# Effective hole mass and bulk modulus for a set of crystals that contain chlorine: calculated values

The following table contains 10 crystals that contain chlorine. For each, the effective hole mass and bulk modulus were computed with PBEsol in SIESTA 5.4.2.

| crystal | hole mass (mₑ) | bulk modulus (GPa) |
|---|---|---|
| ZnCdCl4 (I-4) | 1.162 | 8.6 |
| KICl2 (R-3m) | 1.245 | 13.7 |
| RbICl2 (R-3m) | 1.216 | 13.9 |
| Cs3As2Cl9 (P-3m1) | 1.266 | 20.8 |
| BaNa4S2Cl2 (P4/mmm) | 1.354 | 23.6 |
| Li4BrCl3 (R-3m) | 0.840 | 32.7 |
| La2Br3Cl3 (P-6) | 0.953 | 34.7 |
| Li4AgCl5 (I4/mmm) | 0.564 | 37.9 |
| Ca2PCl (R-3m) | 0.694 | 39.2 |
| Sr2H2BrCl (P4mm) | 0.796 | 41.0 |

Crystals with a higher bulk modulus tend to have a smaller effective hole mass, although the relation is not strict. Not every pair follows the trend, however. BaNa4S2Cl2 has a higher bulk modulus than ZnCdCl4, with 23.6 GPa compared with 8.6 GPa, but its effective hole mass of 1.354 mₑ is larger than the 1.162 mₑ of ZnCdCl4. Among the crystals in the table, 3 contain bromine. Their mean bulk modulus is 36.1 GPa, while that of the rest is 22.5 GPa.